## Distance to the site's neighbours and change in volume per atom for a set of point defects in crystals that contain sulfur

The table below lists the distance to the site's neighbours and change in volume per atom of 7 point defects in crystals that contain sulfur, calculated with LDA in CP2K.

```
crystal     crystal structure                      defect  mean distance to neighbours (Å)  change in volume (%)
MoS2                 P6_3/mmc                    12.5% Cu                           2.3824                   0.5
TiSnSeS3                 P3m1                    8.33% As                           2.5766                  -1.1
GeSnSeS                   R3m                     14.3% P                           2.6974                  -2.5
ZrSn4Se2S8               P3m1                    8.33% Bi                           2.7489                   1.0
TiSnS4                  P-3m1                      25% Cl                           2.7633                   3.3
Ge6Te5S                    P1   C-doped, cell of 24 atoms                           2.8562                  -2.9
Bi3Te2S                 P-3m1  Pb-doped, cell of 36 atoms                           3.1411                  -0.1
```

Pb-doped Bi3Te2S has the largest distance to the site's neighbours in the table, 3.1411 Å, and MoS2 with 12.5% Cu the smallest, 2.3824 Å. In this table, the distance to the site's neighbours and the change in volume per atom are not related in any clear way.